Below are 10 crystals that contain lanthanum. Their mean nearest-neighbour distance, band gap and density come from calculations with r2SCAN+D4, run in VASP.

| crystal | structure | mean nearest-neighbour distance (Å) | band gap (eV) | density (g/cm³) |
|---|---|---|---|---|
| La2Te2S | R-3m | 3.10 | 1.4 | 5.230 |
| LaHg2 | P6/mmm | 3.06 | 0.0 | 11.368 |
| LaZnSi | P6_3/mmc | 2.70 | 0.0 | 5.766 |
| LaCu2 | P6/mmm | 2.70 | 0.0 | 7.240 |
| LaClO | P4/nmm | 2.64 | 4.6 | 5.436 |
| La2SO2 | P-3m1 | 2.54 | 3.4 | 5.780 |
| La2O3 | P-3m1 | 2.43 | 4.2 | 6.662 |
| BaLaAgTeO6 | F-43m | 2.15 | 0.8 | 6.977 |
| LaAlO3 | cubic perovskite | 2.04 | 4.0 | 6.603 |
| LaC2 | I4/mmm | 1.74 | 0.0 | 5.323 |

We find no clear trend connecting mean nearest-neighbour distance and band gap for these crystals. The 5 crystals that contain oxygen have a mean band gap of 3.4 eV. For the rest, the mean is 0.3 eV.